## A table of formation energy and lattice parameter a for crystals of space group P-4m2

The table below lists the formation energy and lattice parameter a of 8 crystals of space group P-4m2, all calculated with PBEsol+D3 in SIESTA.

```
crystal      formation energy (eV/atom)  a (Å)
GaIn3Bi2As2                       -0.05  4.467
In2SbP                            -0.08  4.378
AlGa3Sb4                          -0.11  4.339
In4SbAsP2                         -0.13  4.305
GaIn3Sb2As2                       -0.14  4.392
In2AsP                            -0.19  4.228
Ga3AlAs4                          -0.35  4.017
AlGa3P4                           -0.44  3.857
```

For lattice parameter a, the extremes are GaIn3Bi2As2 (4.467 Å), with the largest value, and AlGa3P4 (3.857 Å), with the smallest value. There is a general tendency for the formation energy to be higher in crystals whose lattice parameter a is larger. Exceptions exist. Take GaIn3Sb2As2: its lattice parameter a, 4.392 Å, is larger than that of AlGa3Sb4, 4.339 Å. Yet its formation energy, -0.14 eV/atom, is lower than that of AlGa3Sb4, -0.11 eV/atom. Splitting the table, the 5 entries that contain indium come out at a mean lattice parameter a of 4.354 Å, compared with 4.071 Å for the remainder.